### Elemental crystals: c-axis product of resistivity and mean free path and transverse speed of sound

This table covers 16 elemental crystals. It shows c-axis product of resistivity and mean free path and transverse speed of sound. These were computed with PBEsol, using VASP.

```
crystal,structure,c-axis product of resistivity and mean free path (×10⁻¹⁶ Ω m²),transverse speed of sound (km/s)
Ir,hcp,2.697,2.7
Fe,hcp,3.268,4.6
Ru,hcp,3.781,4.1
Tc,hcp,3.790,3.6
Os,hcp,4.312,3.5
Re,hcp,4.483,3.0
Co,hcp,4.679,3.6
Al,I4/mmm,5.028,3.4
Sc,hcp,5.041,3.3
Lu,hcp,5.801,1.8
Ag,P6_3/mmc,8.686,1.8
Ag,hcp,8.687,1.8
Ti,hcp,9.739,3.1
Hf,hcp,11.289,2.0
Ca,P6_3/mmc,15.342,2.3
K,hcp,21.736,1.2
```

The highest transverse speed of sound in the table belongs to Fe. The lowest belongs to K. Compare transverse speed of sound and c-axis product of resistivity and mean free path. In most cases, the crystal with the higher transverse speed of sound has the smaller c-axis product of resistivity and mean free path. Compare Co with Ir. Co has the higher transverse speed of sound: 3.6 km/s against 2.7 km/s. Its c-axis product of resistivity and mean free path is larger, though: 4.679 ×10⁻¹⁶ Ω m² against 2.697 ×10⁻¹⁶ Ω m².